Sheets that contain germanium and their work function and mean nearest-neighbour distance

The table below lists work function and mean nearest-neighbour distance for 7 sheets that contain germanium. All values are calculated, using LDA in CP2K.

```
crystal                       form  work function (eV)  mean nearest-neighbour distance (Å)
GeSn2Te5Se            single layer                 5.3                               2.7810
GeSn2Te6              single layer                 5.3                               2.8534
Al2GeI2     turned 180°, I over Al                 4.7                               2.7163
Tl2GePbTe2                2 layers                 5.1                               2.7646
TlGeTe                single layer                 5.3                               2.6675
GeBi2I2               single layer                 5.0                               3.0269
In2GeTe4                  2 layers                 5.3                               2.8711
```

The mean nearest-neighbour distance ranges from 2.6675 Å for TlGeTe to 3.0269 Å for GeBi2I2. I looked for a relation between work function and mean nearest-neighbour distance. In this table there isn't a clear one.